## Elastic constant C13, mean nearest-neighbour distance, elastic constant C33 and Young's modulus of crystals of space group P3m1

The elastic constant C13, mean nearest-neighbour distance, elastic constant C33 and Young's modulus of 9 crystals of space group P3m1 were computed at the Stillinger-Weber level with LAMMPS 22 Jul 2025. The table below collects the results.

| crystal | C13 (GPa) | mean nearest-neighbour distance (Å) | C33 (GPa) | Young's modulus (GPa) |
|---|---|---|---|---|
| Cd4SeS3 | 30 | 2.53 | 117.2 | 95 |
| Hg3TeSeS | 38 | 2.62 | 82.3 | 45 |
| Cd3Hg3Te5Se | 30 | 2.75 | 73.2 | 48 |
| CdHg3Se2S2 | 40 | 2.56 | 97.2 | 64 |
| Cd3HgSeS3 | 35 | 2.54 | 113.2 | 86 |
| Zn5Hg3SeS7 | 61 | 2.39 | 127.6 | 76 |
| Zn4SeS3 | 63 | 2.36 | 133.9 | 77 |
| HgCdSe2 | 33 | 2.62 | 91.1 | 64 |
| Cd6TeSe4S | 30 | 2.61 | 99.0 | 74 |

Of all entries, the elastic constant C33 of Zn4SeS3 was highest (133.9 GPa), and that of Cd3Hg3Te5Se was lowest (73.2 GPa). A higher elastic constant C33 generally went together with a smaller mean nearest-neighbour distance. One exception was Cd6TeSe4S: its elastic constant C33 was higher than that of CdHg3Se2S2 (99.0 GPa against 97.2 GPa), yet its mean nearest-neighbour distance was larger (2.61 Å against 2.56 Å). Averaged over the 3 crystals that contain tellurium, the elastic constant C33 was 84.8 GPa. For the remaining crystals the mean was 113.4 GPa.